Crystals that contain potassium compared by effective electron mass, band gap and effective hole mass

The table lists effective electron mass, band gap and effective hole mass for 8 crystals that contain potassium, calculated with PBEsol in VASP.

```
crystal	structure	electron mass (mₑ)	band gap (eV)	hole mass (mₑ)
Cs3KI4	Pm-3m	0.35	3.751	1.074
KLiBr2	P4/mmm	0.39	3.920	1.042
K3Na2Cl5	Immm	0.42	4.926	1.820
KTlTe	Pnma	0.48	0.820	2.175
K3SbSe4	R3c	0.63	1.346	1.201
KAsCO	R3m	0.67	2.769	1.348
KN3	P4/mmm	0.69	3.544	1.958
K2GeAs2	Ibam	1.08	0.805	0.931
```

The largest effective electron mass in the table belongs to K2GeAs2, at 1.08 mₑ. At the other end is Cs3KI4, with 0.35 mₑ. In most pairs, the crystal with the larger effective electron mass has the smaller band gap. An exception appears with KN3 (effective electron mass 0.69 mₑ, band gap 3.544 eV) and KTlTe (effective electron mass 0.48 mₑ, band gap 0.820 eV): the crystal with the larger effective electron mass, KN3, has the larger band gap. We find a further exception in K3Na2Cl5 and Cs3KI4. Here K3Na2Cl5 has the larger effective electron mass, 0.42 mₑ versus 0.35 mₑ, while its band gap of 4.926 eV is larger than the value of 3.751 eV for Cs3KI4.